All values in the table were calculated with HSE06@PBE in GPAW and give the ionisation energy and band gap of 17 films with (110) faces. The structures had been relaxed with LDA before these calculations.

| crystal | crystal structure | film | ionisation energy (eV) | band gap (eV) |
|---|---|---|---|---|
| RbKNa2H4(110) | – | 10 Å, Rb at the surface | 3.8 | 3.23 |
| GaSb(110) | zinc blende | 12.8 Å | 4.7 | 0.96 |
| Ga2SbAs(110) | – | 9 Å, As at the surface | 5.0 | 1.13 |
| Na2S(110) | antifluorite | 20.3 Å | 5.4 | 3.37 |
| InP(110) | – | 12 Å, P at the surface | 5.6 | 1.79 |
| CdTe(110) | zinc blende | 6.8 Å | 5.6 | 2.22 |
| AgInTe2(110) | I-42d | 6.7 Å | 5.6 | 1.29 |
| MgZnO2(110) | P4/mmm | 10.5 Å | 5.8 | 3.19 |
| RbBr(110) | CsCl type | 11.2 Å | 6.0 | 4.93 |
| BP(110) | – | 8 Å, P at the surface | 6.1 | 1.29 |
| LiSi2N3(110) | Cmc2_1 | 13.7 Å | 6.4 | 5.09 |
| AgGaS2(110) | I-42d | 5.9 Å | 6.8 | 2.69 |
| MgO(110) | zinc blende | 11.2 Å | 6.9 | 4.60 |
| Si2N2O(110) | Cmc2_1 | 18.7 Å | 7.7 | 5.31 |
| ZrO2(110) | I4_1/amd | 5.6 Å | 7.9 | 5.85 |
| Ta2O5(110) | Cmmm | 3.7 Å | 7.9 | 4.74 |
| SiO2(110) | rutile | 11.8 Å | 9.3 | 6.02 |

As a tendency, a higher ionisation energy is found together with a larger band gap. Na2S(110) runs against this tendency: its band gap is larger than that of BP(110) (3.37 eV vs. 1.29 eV), but its ionisation energy is lower (5.4 eV vs. 6.1 eV). The same holds for RbKNa2H4(110) and AgInTe2(110): although the band gap of RbKNa2H4(110) (3.23 eV) is larger than that of AgInTe2(110) (1.29 eV), the ionisation energy of RbKNa2H4(110) (3.8 eV) is lower than that of AgInTe2(110) (5.6 eV). Averaged over the 6 crystals that contain oxygen, the ionisation energy is 7.6 eV. The remaining crystals average 5.5 eV. SiO2(110) has the highest ionisation energy in the table (9.3 eV), and RbKNa2H4(110) has the lowest ionisation energy (3.8 eV).